## Calculated density and mean nearest-neighbour distance for crystals that contain lead

I calculated the density and mean nearest-neighbour distance of 8 crystals that contain lead with GFN1-xTB in tblite 0.8.0, and the table below lists the results.

| crystal | density (g/cm³) | mean nearest-neighbour distance (Å) |
|---|---|---|
| Si5PbN8 (R-3m) | 5.6 | 1.87 |
| Si5PbC6 (Cm) | 4.8 | 1.94 |
| Si3PbC4 (Cm) | 5.6 | 1.96 |
| Ge9Pb (Cm) | 5.6 | 2.52 |
| Ge7Pb (Amm2) | 5.6 | 2.53 |
| Ge5Sn2Pb (R3m) | 5.9 | 2.59 |
| ZnPb3Te2Se2 (R3m) | 8.5 | 2.90 |
| Pb2TeSe (P4/mmm) | 9.1 | 3.05 |

- Where the mean nearest-neighbour distance is larger, the density tends to be higher too, with some exceptions.
- Compare Si5PbC6 with Si5PbN8: the first has the larger mean nearest-neighbour distance (1.94 Å against 1.87 Å) and still the lower density (4.8 g/cm³ against 5.6 g/cm³).
- The mean nearest-neighbour distance ranges from 1.87 Å for Si5PbN8 to 3.05 Å for Pb2TeSe.